This table covers 19 films that contain selenium. It gives their electron affinity, surface energy, ionisation energy and band gap, calculated with PBE. The program was Quantum ESPRESSO 7.5.

| crystal | crystal structure | film | electron affinity (eV) | surface energy (J/m²) | ionisation energy (eV) | band gap (eV) |
|---|---|---|---|---|---|---|
| SrCo2SeC(100) | I4mm | 3.6 Å | 4.05 | 0.8 | 4.4 | 0.40 |
| Sc2Te2Se(11-20) | P-6m2 | 4.4 Å | 4.60 | 0.5 | 5.0 | 0.40 |
| Mg2SeS(11-20) | R3m | 4.1 Å | 3.26 | 0.4 | 6.5 | 3.24 |
| MgZn3SeS3(11-20) | R3m | 7.9 Å | 3.58 | 0.4 | 6.0 | 2.46 |
| MgZnSeS(11-20) | P3m1 | 4.1 Å | 3.25 | 0.3 | 6.3 | 3.07 |
| Cd5Se2S3(11-20) | R-3m | 4.0 Å | 4.31 | 0.3 | 5.4 | 1.07 |
| AlCuSe2(110) | I-42d | 6.0 Å | 4.74 | 0.3 | 5.5 | 0.76 |
| SnPbSeS(11-20) | R3m | 10.7 Å | 3.80 | 0.3 | 4.4 | 0.60 |
| MgCdSe2(11-20) | P3m1 | 4.3 Å | 3.59 | 0.3 | 6.2 | 2.58 |
| Cd2SeS(11-20) | P3m1 | 8.6 Å | 4.31 | 0.3 | 6.0 | 1.66 |
| GeSe2(100) | Fdd2 | 9.8 Å | 4.27 | 0.2 | 5.5 | 1.18 |
| Pb3SeS2(11-20) | P-3m1 | 8.6 Å | 3.33 | 0.2 | 4.7 | 1.34 |
| SnPb4Se5(100) | I4/mmm | 8.8 Å | 3.64 | 0.2 | 4.5 | 0.89 |
| Cd4PbSe5(100) | Imm2 | 8.9 Å | 3.88 | 0.2 | 5.2 | 1.30 |
| Cd2HgTe2Se(100) | I-4m2 | 6.9 Å | 4.20 | 0.2 | 5.2 | 0.97 |
| CsRbAu2Se2(010) | Amm2 | 3.6 Å | 2.53 | 0.2 | 3.8 | 1.31 |
| Sn2Pb3SeS4(11-20) | R3m | 4.2 Å | 3.22 | 0.1 | 4.7 | 1.46 |
| CdSn2Te2Se(010) | P2_1/m | 8.8 Å | 4.08 | 0.1 | 4.7 | 0.67 |
| SnSe(001) | rock salt | 12.0 Å | 3.64 | 0.1 | 4.2 | 0.51 |

Split the table. The 4 crystals that contain magnesium average 2.84 eV in band gap. The others average 0.97 eV. As a rule, the band gap is larger where the ionisation energy is higher. The rule is not strict. An exception: Sc2Te2Se(11-20) has a higher ionisation energy than CsRbAu2Se2(010) (5.0 eV against 3.8 eV). Its band gap is smaller all the same (0.40 eV against 1.31 eV). AlCuSe2(110) and Pb3SeS2(11-20) form a further exception. With 5.5 eV, AlCuSe2(110) has a higher ionisation energy than Pb3SeS2(11-20) with 4.7 eV. But the band gap of AlCuSe2(110) is smaller: 0.76 eV for AlCuSe2(110), 1.34 eV for Pb3SeS2(11-20).